### Density and minimum direct gap of crystals of space group Cm

The density and minimum direct gap shown here were calculated for 8 crystals of space group Cm with CP2K at the LDA level. Mean atomic masses are taken from the formulas, not from the calculations.

\begin{tabular}{lrrr}
\hline
crystal & density (g/cm³) & mean atomic mass (u) & minimum direct gap (eV) \\
\hline
Hg4Pb4SeS7 & 7.282 & 120.91 & 1.0 \\
Ga5InN6 & 6.395 & 45.62 & 1.3 \\
Ge5Te2Se2S & 5.888 & 80.84 & 0.3 \\
AlGa2SbAs2 & 5.041 & 73.01 & 0.6 \\
In5BP6 & 4.844 & 64.23 & 0.6 \\
Al2GaSb2P & 4.390 & 66.36 & 0.9 \\
Al2GaIn2P5 & 3.882 & 50.82 & 1.5 \\
Al3BN4 & 3.398 & 18.47 & 4.2 \\
\hline
\end{tabular}

Al3BN4 and Ge5Te2Se2S mark the two ends of the range in minimum direct gap, with 4.2 eV and 0.3 eV. Minimum direct gap and mean atomic mass mostly change in opposite directions, with larger minimum direct gaps going along with lower mean atomic masses. The trend does not always hold. Hg4Pb4SeS7 has a larger minimum direct gap than In5BP6 (1.0 eV against 0.6 eV), yet its mean atomic mass is higher: 120.91 u compared with 64.23 u.